### Debye temperature, Young's modulus and mean nearest-neighbour distance across crystals that contain strontium

For 6 crystals that contain strontium, the table gives Debye temperature, Young's modulus and mean nearest-neighbour distance. Everything in it was computed with vdW-DF-C09 in SIESTA.

| crystal | structure | elastic Debye temperature (K) | Young's modulus (GPa) | mean nearest-neighbour distance (Å) |
|---|---|---|---|---|
| SrInSn | P6_3/mmc | 204.5 | 54.6 | 3.069 |
| SrH2 | Pnma | 379.2 | 66.0 | 2.455 |
| Sr3SiO | Pm-3m | 367.8 | 104.0 | 2.702 |
| SrGa2P2 | P6_3/mmc | 379.9 | 110.3 | 2.571 |
| Sr2PbO4 | I4/mmm | 378.2 | 138.0 | 2.204 |
| Sr2SiO4 | I4/mmm | 586.0 | 216.8 | 2.030 |

There is a general tendency for the Young's modulus to be lower where the mean nearest-neighbour distance is larger, with some exceptions. A case that breaks the pattern is Sr3SiO. Its mean nearest-neighbour distance is larger than that of SrH2 (2.702 Å vs. 2.455 Å), and still its Young's modulus is higher, 104.0 GPa against 66.0 GPa for SrH2. The mean Young's modulus is 152.9 GPa among the 3 crystals that contain oxygen and 77.0 GPa among the remaining ones. The highest Young's modulus here belongs to Sr2SiO4, at 216.8 GPa. The lowest Young's modulus belongs to SrInSn, at 54.6 GPa.